## Calculated bulk modulus, Poisson's ratio and band gap for crystals that contain chlorine

Below, the bulk modulus, Poisson's ratio and band gap are listed for 7 crystals that contain chlorine. These values were obtained from calculations with r2SCAN+rVV10 in VASP.

```json
[
  {"crystal": "LiCl", "structure": "rock salt", "bulk modulus (GPa)": 37, "Poisson's ratio": 0.22, "band gap (eV)": 7.35},
  {"crystal": "BeCl2", "structure": "Ibam", "bulk modulus (GPa)": 14, "Poisson's ratio": 0.24, "band gap (eV)": 6.99},
  {"crystal": "CoCl2", "structure": "CdI2 type", "bulk modulus (GPa)": 30, "Poisson's ratio": 0.29, "band gap (eV)": 1.48},
  {"crystal": "CoCl2", "structure": "R-3m", "bulk modulus (GPa)": 30, "Poisson's ratio": 0.29, "band gap (eV)": 1.49},
  {"crystal": "CsCdCl3", "structure": "cubic perovskite", "bulk modulus (GPa)": 39, "Poisson's ratio": 0.30, "band gap (eV)": 2.48},
  {"crystal": "RbCdCl3", "structure": "cubic perovskite", "bulk modulus (GPa)": 38, "Poisson's ratio": 0.31, "band gap (eV)": 2.53},
  {"crystal": "KCdCl3", "structure": "cubic perovskite", "bulk modulus (GPa)": 39, "Poisson's ratio": 0.32, "band gap (eV)": 2.56}
]
```

- A tendency can be seen for the bulk modulus to be higher where the Poisson's ratio is higher.
- This does not hold for CoCl2 (CdI2 type) and LiCl. The Poisson's ratio of CoCl2 (CdI2 type) is higher (0.29 against 0.22), but its bulk modulus is lower, at 30 GPa against 37 GPa.
- The mean bulk modulus is 39 GPa among the 3 crystals that contain cadmium and 28 GPa among the others.
- When one element is exchanged for heavier members of the same group, as in KCdCl3 39 GPa, RbCdCl3 38 GPa, CsCdCl3 39 GPa, the bulk modulus does not rise or fall throughout.